For 6 crystals of the ReO3 type, the lattice parameter a, Fermi velocity and density were calculated with PBEsol in VASP 6.6.1, and the results are collected in the following table. Unlike the other quantities, the mean atomic mass follows from the formula and is not a calculated result.

| crystal | a (Å) | mean atomic mass (u) | mean Fermi velocity (×10⁵ m/s) | density (g/cm³) |
|---|---|---|---|---|
| OsO3 | 3.75 | 59.6 | 6.9 | 7.5 |
| MoSe3 | 4.89 | 83.2 | 5.7 | 4.7 |
| MoO3 | 3.79 | 36.0 | 2.0 | 4.4 |
| CoBr3 | 4.86 | 74.7 | 2.2 | 4.3 |
| CoF3 | 3.74 | 29.0 | 2.1 | 3.7 |
| MoS3 | 4.63 | 48.0 | 5.5 | 3.2 |

A tendency is seen for the Fermi velocity to increase with the mean atomic mass: crystals with a higher mean atomic mass mostly show a higher Fermi velocity. The tendency does not hold for MoSe3 and OsO3. Here MoSe3 has the higher mean atomic mass (83.2 u, against 59.6 u for OsO3), but its Fermi velocity, 5.7 ×10⁵ m/s, is lower than the 6.9 ×10⁵ m/s found for OsO3. Of all entries, the Fermi velocity of OsO3 is the highest, with 6.9 ×10⁵ m/s. The Fermi velocity of MoO3 is the lowest, with 2.0 ×10⁵ m/s. In the series MoO3 2.0 ×10⁵ m/s, MoS3 5.5 ×10⁵ m/s, MoSe3 5.7 ×10⁵ m/s, in which a single element is replaced by the next one down its group, the Fermi velocity rises at each step.